## Computed maximum shift of a host atom and outward shift of the neighbours of point defects in crystals that contain oxygen

We calculated the maximum shift of a host atom and outward shift of the neighbours of 10 point defects in crystals that contain oxygen with PET-OMat-S, using UPET, and the results are collected in the table.

| crystal | crystal structure | defect | max. shift of a host atom (Å) | mean outward shift of neighbours (Å) |
|---|---|---|---|---|
| NiSbO3 | R3 | Sb-on-Ni antisite (site 1 of 2), cell of 40 atoms | 0.341 | 0.149 |
| InNi2SbO6 | R3 | Sb-on-Ni antisite (site 2 of 2), cell of 40 atoms | 0.266 | 0.105 |
| Li4Fe3CoO8 | C2/m | Li-on-Fe antisite (site 2 of 2), cell of 32 atoms | 0.121 | 0.082 |
| HfTi3O8 | P2 | Ti vacancy (site 2 of 3), cell of 23 atoms | 0.313 | 0.174 |
| AlNi2SbO6 | R3 | Al vacancy, cell of 39 atoms | 0.203 | 0.157 |
| Ga2O3 | C2/m | Ga vacancy (4-fold site), cell of 29 atoms | 0.168 | 0.073 |
| TaNbAs2O10 | Pm | O vacancy (site 2 of 10), cell of 27 atoms | 1.629 | 0.230 |
| Al2CoO4 | spinel | Al-on-Co antisite, cell of 56 atoms | 0.152 | −0.152 |
| Zr3HfO8 | Pmm2 | Zr vacancy (site 2 of 2), cell of 23 atoms | 1.286 | 0.541 |
| Mg3ZnO4 | R-3m | Zn vacancy, cell of 31 atoms | 0.096 | 0.083 |

On the whole, crystals with a larger outward shift of the neighbours also have a larger maximum shift of a host atom, though the pattern is not without exceptions. The tendency does not always hold. For the Zn vacancy in Mg3ZnO4 the outward shift of the neighbours is 0.083 Å, for the Ga vacancy in Ga2O3 it is 0.073 Å. The maximum shift of a host atom of the Zn vacancy in Mg3ZnO4 is 0.096 Å, which is smaller than the 0.168 Å of the Ga vacancy in Ga2O3.